The following lattice parameter c and minimum direct gap values were obtained from VASP calculations with TPSS. The set comprised 6 crystals of space group I-4 that contain sulfur.

| crystal | c (Å) | minimum direct gap (eV) |
|---|---|---|
| BeSO4 | 6.963 | 7.39 |
| MgSO4 | 7.698 | 5.96 |
| ZnSO4 | 7.573 | 5.30 |
| AlPS4 | 8.643 | 2.80 |
| InPS4 | 9.040 | 2.63 |
| ScPS4 | 7.809 | 1.69 |

The largest lattice parameter c in the table belonged to InPS4, at 9.040 Å, and the smallest to BeSO4, at 6.963 Å. As a rule, where the minimum direct gap was larger, the lattice parameter c was smaller. The trend did not hold for MgSO4 compared with ZnSO4. Although MgSO4 had the larger minimum direct gap (5.96 eV versus 5.30 eV), its lattice parameter c (7.698 Å) was larger than that of ZnSO4 (7.573 Å). Of the entries, 3 contain oxygen. Their mean lattice parameter c was 7.411 Å, against 8.497 Å for the others.